### Results for crystals that contain bismuth: density, density of states near the Fermi level, formation energy and bulk modulus

The table below lists the density, density of states near the Fermi level, formation energy and bulk modulus of 7 crystals that contain bismuth, which I calculated with r2SCAN in GPAW 26.7.0.

| crystal | structure | density (g/cm³) | DOS within 0.2 eV of the Fermi level (states/eV per atom) | formation energy (eV/atom) | bulk modulus (GPa) |
|---|---|---|---|---|---|
| Au2Bi | cubic Laves | 15.323 | 0.217 | 0.02 | 111.1 |
| Rh2Bi | antifluorite | 11.654 | 0.477 | 0.07 | 144.9 |
| LiBi | P4/mmm | 7.462 | 0.317 | -0.39 | 38.1 |
| LaBi | rock salt | 7.806 | 0.079 | -1.32 | 51.2 |
| Mg3Bi | Cu3Au type | 4.871 | 0.365 | -0.11 | 43.3 |
| LuBi | rock salt | 10.681 | 0.113 | -0.93 | 61.4 |
| ScBi | rock salt | 7.763 | 0.153 | -0.87 | 63.7 |

Looking at the bulk moduli and densities together, a higher bulk modulus is mostly accompanied by a higher density. The tendency does not hold for Rh2Bi and Au2Bi. The bulk modulus of Rh2Bi is higher (144.9 GPa, against 111.1 GPa for Au2Bi). Its density is lower (11.654 g/cm³, against 15.323 g/cm³). In this set, the bulk modulus is highest for Rh2Bi and lowest for LiBi.